Calculated band gaps are tabulated for 11 crystals of four elements. Calculations were done with PBE in ABINIT 10.8.3. No calculation was needed for the mean atomic mass, which follows directly from the formula. With PBE, calculated band gaps usually fall below measured values.

| crystal | mean atomic mass (u) | band gap (eV) |
|---|---|---|
| CaMgHN (I4_1md) | 19.8 | 1.620 |
| ScAlGa2O6 (Cm) | 30.7 | 2.714 |
| LaScAl2O6 (P-3m1) | 33.4 | 3.554 |
| Al5GaAsP5 (Cm) | 36.2 | 1.525 |
| V4AgBiO12 (P-1) | 39.6 | 1.532 |
| Sc2GaInN4 (R3m) | 41.3 | 1.213 |
| Rb3K3Ag2O2 (P-4m2) | 62.1 | 0.215 |
| Rb3K3Au2O2 (P-4m2) | 80.0 | 0.224 |
| AlGa2Sb2As (P3m1) | 80.8 | 0.000 |
| Al3CuPtRh3 (P4mm) | 81.0 | 0.000 |
| MgZn5Cd2Te8 (P3m1) | 99.8 | 0.883 |

A higher mean atomic mass mostly goes with a smaller band gap here. The trend is not followed by LaScAl2O6 and CaMgHN. The mean atomic mass of LaScAl2O6 is higher (33.4 u, against 19.8 u for CaMgHN), while the band gap of LaScAl2O6, at 3.554 eV, is larger than the 1.620 eV of CaMgHN.